The table gives the lattice parameter c, lattice parameter b and band gap of 10 crystals of space group Fmmm that contain bromine, all of which I computed at the PBE level using VASP.

\begin{tabular}{lrrr}
\hline
crystal & c (Å) & b (Å) & band gap (eV) \\
\hline
BaSbBr & 11.8402 & 9.593 & 0.0 \\
InTlAsBr & 12.2874 & 11.228 & 0.0 \\
CaSbBr & 11.5074 & 8.991 & 0.0 \\
SrSbBr & 11.6862 & 9.235 & 0.0 \\
Cs3Rb3Br2O2 & 11.7931 & 11.484 & 0.3 \\
Cs3K3Br2O2 & 11.8724 & 11.250 & 0.5 \\
Cs3Na3Br2O2 & 12.2082 & 10.979 & 1.0 \\
CsGeI2Br & 15.8988 & 11.827 & 1.4 \\
Cd3Br2Cl2F2 & 11.5820 & 10.791 & 2.1 \\
CsSnPbBr5 & 16.1556 & 12.158 & 2.6 \\
\hline
\end{tabular}

As a rule, though not without exceptions, the crystals with a larger band gap are also those whose lattice parameter b is larger. An exception is found for Cd3Br2Cl2F2 and Cs3Rb3Br2O2: the band gap of Cd3Br2Cl2F2 is larger (2.1 eV against 0.3 eV), yet its lattice parameter b is smaller (10.791 Å against 11.484 Å). Band gaps calculated with PBE are usually smaller than measured ones. Whether all of these crystals can actually be made is not addressed by the calculations, and some of them exist only on paper.